The table below lists the Young's modulus, band gap and elastic constant C13 of 10 crystals that contain bismuth, all calculated with PBEsol in the unnamed code.

```
crystal        structure  Young's modulus (GPa)  band gap (eV)  C13 (GPa)
Li4TaNb2BiO12         R3                  191.3          1.994      74.95
InBiS3               R3c                   43.7          1.320      42.86
LaScFeBiO6            R3                  149.1          0.803      71.01
Al3BiAs2           I-4m2                   81.7          0.553      45.68
TlBiS2          P6_3/mmc                   56.5          0.322      33.77
GaInBiAs             R3m                   57.3          0.000      27.71
Li4Ag2PbBi           R3m                   51.2          0.000      19.60
BaBi               P-6m2                   35.0          0.000      13.88
BaSrBiCl          P4/mmm                   40.5          0.000       6.09
Al2GaBiAs2          P3m1                   77.1          0.000      30.42
```

Elastic constant C13 and band gap broadly move in the same direction in this set: a higher elastic constant C13 tends to come with a larger band gap. LaScFeBiO6 and InBiS3 go against the trend. The elastic constant C13 is higher for LaScFeBiO6 (71.01 GPa versus 42.86 GPa), but the band gap of LaScFeBiO6 (0.803 eV) is smaller than that of InBiS3 (1.320 eV).

Band gaps calculated with PBEsol are usually smaller than measured ones.